**Films with (11-20) faces that contain antimony, calculated ionisation energy and minimum direct gap**

The table below lists ionisation energy and minimum direct gap for 8 films with (11-20) faces that contain antimony, calculated with MS2 in VASP 6.6.1. Structural relaxation was done separately, with PBEsol, before these runs.

| crystal | crystal structure | film | ionisation energy (eV) | minimum direct gap (eV) |
|---|---|---|---|---|
| NaSbTe2(11-20) | R-3m | 10.9 Å | 4.556 | 0.6 |
| GaInSb2(11-20) | R3m | 8.9 Å | 4.683 | 1.0 |
| LiSbTe2(11-20) | R-3m | 8.5 Å | 4.710 | 1.0 |
| AlIn2SbAs2(11-20) | P3m1 | 8.7 Å | 5.114 | 1.2 |
| InAlSb2(11-20) | R3m | 9.0 Å | 4.936 | 1.2 |
| Al2SbAs(11-20) | P3m1 | 10.4 Å | 5.229 | 1.5 |
| AlSb(11-20) | wurtzite | 10.9 Å | 5.226 | 1.5 |
| In3SbAsP(11-20) | P3m1 | 4.3 Å | 5.182 | 1.8 |

Minimum direct gap generally follows ionisation energy: crystals whose ionisation energy is higher mostly have a larger minimum direct gap. Al2SbAs(11-20) and In3SbAsP(11-20) do not fit this pattern. Ionisation energy is higher for Al2SbAs(11-20) (5.229 eV against 5.182 eV), while its minimum direct gap is smaller (1.5 eV against 1.8 eV). Averaged over the 3 crystals that contain arsenic, ionisation energy is 5.175 eV. Over the other crystals it is 4.822 eV.